The table covers 12 crystals that contain lanthanum. Its columns give the formation energy and Fermi velocity, computed with PBEsol in GPAW 26.7.0. One column is different: the mean atomic mass is taken from the formula, not from the calculations.

<table>
<tr><th>crystal</th><th>formation energy (eV/atom)</th><th>mean Fermi velocity (×10⁵ m/s)</th><th>mean atomic mass (u)</th></tr>
<tr><td>LaVZn2 (P4/mmm)</td><td>0.0638</td><td>2.4</td><td>80</td></tr>
<tr><td>LaLu (WC type)</td><td>0.0852</td><td>2.6</td><td>157</td></tr>
<tr><td>LaMnSi2 (P4/mmm)</td><td>-0.3418</td><td>3.0</td><td>63</td></tr>
<tr><td>La2GaIn (P4/mmm)</td><td>-0.5473</td><td>3.2</td><td>116</td></tr>
<tr><td>LiLa (CsCl type)</td><td>0.1786</td><td>3.6</td><td>73</td></tr>
<tr><td>LaSb (rock salt)</td><td>-1.2583</td><td>5.2</td><td>130</td></tr>
<tr><td>LaCdCuPd (F-43m)</td><td>-0.3498</td><td>5.5</td><td>105</td></tr>
<tr><td>LaGa3 (Cu3Au type)</td><td>-0.5152</td><td>5.8</td><td>87</td></tr>
<tr><td>LaGe2 (I4/mmm)</td><td>-0.4533</td><td>6.1</td><td>95</td></tr>
<tr><td>LaPt2Si (R-3m)</td><td>-0.9987</td><td>6.2</td><td>139</td></tr>
<tr><td>LaSe (rock salt)</td><td>-2.0253</td><td>6.9</td><td>109</td></tr>
<tr><td>LaS (rock salt)</td><td>-2.2529</td><td>7.2</td><td>85</td></tr>
</table>

The Fermi velocity ranges from 2.4 ×10⁵ m/s for LaVZn2 to 7.2 ×10⁵ m/s for LaS. On the whole, a crystal with a higher formation energy has a lower Fermi velocity. This is a tendency, not a law. LaCdCuPd and La2GaIn break the pattern. With -0.3498 eV/atom against -0.5473 eV/atom, LaCdCuPd has the higher formation energy. Its Fermi velocity of 5.5 ×10⁵ m/s is higher than the 3.2 ×10⁵ m/s of La2GaIn.